# Calculated density and lattice parameter a of crystals with the rutile structure

We computed the density and lattice parameter a of 10 crystals with the rutile structure with SevenNet-0 in SevenNet 0.13.0. The values are listed below. Unlike the other columns, the mean atomic mass does not come from the calculations but simply from the formula.

```
crystal  density (g/cm³)  mean atomic mass (u)  a (Å)
MnO2               4.939                    29   4.45
CuF2               4.853                    34   4.66
HfO2               9.161                    70   4.86
ZrO2               5.109                    41   4.94
TaO2               9.842                    71   4.99
TeO2               5.982                    53   5.09
CaH2               1.483                    14   5.10
IrS2               8.080                    85   5.31
PbBr2              5.070                   122   7.24
PbI2               5.275                   154   7.80
```

Looking down the table, one sees that the lattice parameter a mostly follows the mean atomic mass: crystals with a higher mean atomic mass usually have a larger lattice parameter a. HfO2 is an exception to this trend: its mean atomic mass is higher than that of CaH2 (70 u against 14 u), yet its lattice parameter a is smaller (4.86 Å against 5.10 Å). Among the crystals in the table, PbI2 has the largest lattice parameter a (7.80 Å) and MnO2 has the smallest lattice parameter a (4.45 Å).